Computed effective electron mass and minimum direct gap for a set of crystals that contain zinc

The table lists 10 crystals that contain zinc with their effective electron mass and minimum direct gap, calculated with PBE+D3 in CP2K. The calculations used structures previously relaxed with PBE. Mean atomic masses are taken from the formulas, not from the calculations.

| crystal | electron mass (mₑ) | minimum direct gap (eV) | mean atomic mass (u) |
|---|---|---|---|
| Zn2GeSnN4 (Pc) | 0.105 | 0.8 | 47.3 |
| ZnHgPbTe3 (P3m1) | 0.125 | 0.5 | 142.7 |
| Cs2ZnSnBr6 (I4/m) | 0.244 | 1.9 | 92.9 |
| Cs2ZnPbBr6 (I4/m) | 0.279 | 2.3 | 101.8 |
| BaZnNF (P4/nmm) | 0.307 | 1.5 | 58.9 |
| Cs2CaZnBr6 (Fm-3m) | 0.307 | 2.4 | 85.1 |
| Cs2SrZnBr6 (I4/m) | 0.330 | 2.7 | 89.8 |
| Cs6ZnCdBr10 (I-42m) | 0.462 | 3.3 | 98.6 |
| ZnAgP2HO7 (P-1) | 0.475 | 2.7 | 29.0 |
| LiZnP2HO7 (P-1) | 0.518 | 4.6 | 20.6 |

The minimum direct gap and the effective electron mass tend to increase together. Cs2ZnPbBr6 and BaZnNF run against this. Cs2ZnPbBr6 has the larger minimum direct gap (2.3 eV against 1.5 eV), but its effective electron mass, 0.279 mₑ, is smaller than the 0.307 mₑ of BaZnNF. Of all entries, the minimum direct gap is largest for LiZnP2HO7, at 4.6 eV, and smallest for ZnHgPbTe3, at 0.5 eV.